**Calculated distance to the site's neighbours and change in volume per atom for point defects in crystals that contain cadmium**

The table below gives distance to the site's neighbours and change in volume per atom for 8 point defects in crystals that contain cadmium, all calculated with MACE-MPA-0 using MACE.

```
crystal     crystal structure                      defect  mean distance to neighbours (Å)  change in volume (%)
Cd2Pb2Se3S                 Pm                      25% Ga                            2.869                 1.725
HgCdSe2                Pmn2_1                    12.5% Bi                            2.852                 2.531
Cd6SeS5                 P-3m1  As-doped, cell of 36 atoms                            2.801                 0.648
Ca2CdHgS4                P3m1  As-doped, cell of 32 atoms                            2.715                 0.490
CdCu2SnTe4              I-42m                     6.25% S                            2.470                -2.110
Cd2SeS                   P3m1                    6.25% Ga                            2.389                -1.022
ZnCdSn2O6                  R3  Ge-doped, cell of 40 atoms                            1.959                -1.360
CdCO3                    R-3c                     16.7% B                            1.381                 0.432
```

The largest distance to the site's neighbours in the table belongs to Cd2Pb2Se3S with 25% Ga (2.869 Å), the smallest to CdCO3 with 16.7% B (1.381 Å). Sorting by distance to the site's neighbours puts the crystals roughly, but not exactly, in order of rising change in volume per atom. One case against the trend: for CdCu2SnTe4 with 6.25% S the distance to the site's neighbours is 2.470 Å and the change in volume per atom is -2.110 %, for CdCO3 with 16.7% B the distance to the site's neighbours is 1.381 Å and the change in volume per atom is 0.432 %. The larger distance to the site's neighbours here comes with the smaller change in volume per atom. HgCdSe2 with 12.5% Bi and As-doped Cd6SeS5 are close in distance to the site's neighbours, at 2.852 Å and 2.801 Å, yet their changes in volume per atom are 2.531 % and 0.648 %. The 4 crystals that contain selenium have a mean distance to the site's neighbours of 2.728 Å. The others average 2.131 Å.